Calculations with r2SCAN, performed in GPAW, provide the formation energy and band gap of 6 crystals that contain oxygen, which are shown in the table. The column for mean atomic mass comes from the chemical formula alone and not from the calculations.

```
crystal,structure,formation energy (eV/atom),band gap (eV),mean atomic mass (u)
CaMnO2,P4/mmm,-2.4722,0.0,32
CsLaBi2O7,P4/mmm,-1.6931,0.0,73
ZrHfSn2O8,P2_1,-2.7786,3.3,53
Sr2ZrTiO6,I4/m,-3.5081,3.1,41
Sr2ZrRuO6,P4/mmm,-2.7783,0.0,46
ZrHfSi2O8,Imm2,-3.0875,3.7,38
```

As a rule, though not without exceptions, the crystals whose formation energy is higher are those whose band gap is smaller. Not every pair follows this rule. With -2.7786 eV/atom against -3.5081 eV/atom, ZrHfSn2O8 has a higher formation energy than Sr2ZrTiO6, but its band gap is larger: 3.3 eV compared with 3.1 eV. The crystals ZrHfSn2O8 and Sr2ZrRuO6 have nearly the same formation energy (-2.7786 eV/atom and -2.7783 eV/atom), but clearly different values of band gap (3.3 eV and 0.0 eV).